The following table gives calculated values for 7 crystals of three elements: the shear modulus, Poisson's ratio, Debye temperature and volume per atom, obtained with PBEsol in VASP.

| crystal | shear modulus (GPa) | Poisson's ratio | elastic Debye temperature (K) | volume per atom (Å³) |
|---|---|---|---|---|
| Ba3PbSe4 (Pm-3m) | 22 | 0.2763 | 201.9 | 33.55 |
| Ag4I3Br (Pm-3m) | 13 | 0.3728 | 155.7 | 25.86 |
| Y2AgAu (Heusler) | 33 | 0.3317 | 226.6 | 22.57 |
| NaSbN2 (I-42d) | 32 | 0.2942 | 348.1 | 15.49 |
| Nb2AsC (P6_3/mmc) | 133 | 0.2522 | 555.5 | 14.03 |
| ScIn3O6 (R3) | 66 | 0.3281 | 461.6 | 12.50 |
| Al2MoO6 (P-31m) | 167 | 0.2263 | 917.1 | 9.31 |

On the whole, the volume per atom and the Debye temperature move in opposite directions: where the volume per atom is larger, the Debye temperature is mostly lower. An exception can be seen in Ba3PbSe4 and Ag4I3Br. With a volume per atom of 33.55 Å³ against 25.86 Å³, Ba3PbSe4 has the larger volume per atom, and still its Debye temperature is higher: 201.9 K against 155.7 K for Ag4I3Br. The volume per atom ranges from 9.31 Å³ for Al2MoO6 to 33.55 Å³ for Ba3PbSe4.